### Minimum direct gaps across crystals that contain tantalum

Take 10 crystals that contain tantalum. Their minimum direct gaps, as listed below, were obtained from r2SCAN+rVV10 calculations in VASP. The structures were relaxed beforehand. That was done with PBE+D3(BJ). The mean atomic mass needs no calculation of this kind. You can read it off the formula.

```
crystal	mean atomic mass (u)	minimum direct gap (eV)
TaGaAs2Br2 (Pm)	93.39	0.903
TaReS4 (Pm)	82.57	1.493
TaReMo2S8 (Imm2)	67.96	1.618
TaSbCl8 (P2)	58.63	2.213
TaNbMo2O11 (R3m)	42.78	2.804
TaInCl8 (P2)	57.94	2.963
TaAlCl8 (P2)	49.15	3.030
TaAsF8 (Cmmm)	40.79	3.073
TaMo2SbO11 (R3m)	44.71	3.358
TaBiF8 (Cmmm)	54.19	3.467
```

In the table, TaBiF8 has the largest minimum direct gap. That value is 3.467 eV. At the other end sits TaGaAs2Br2, with 0.903 eV. Put the mean atomic mass next to the minimum direct gap. Where the mean atomic mass is higher, the minimum direct gap is mostly smaller. Compare TaBiF8 with TaNbMo2O11. The mean atomic mass is 54.19 u for TaBiF8 and 42.78 u for TaNbMo2O11. The minimum direct gap is 3.467 eV for TaBiF8 and 2.804 eV for TaNbMo2O11. So here the trend breaks, since the minimum direct gap of TaBiF8 is larger.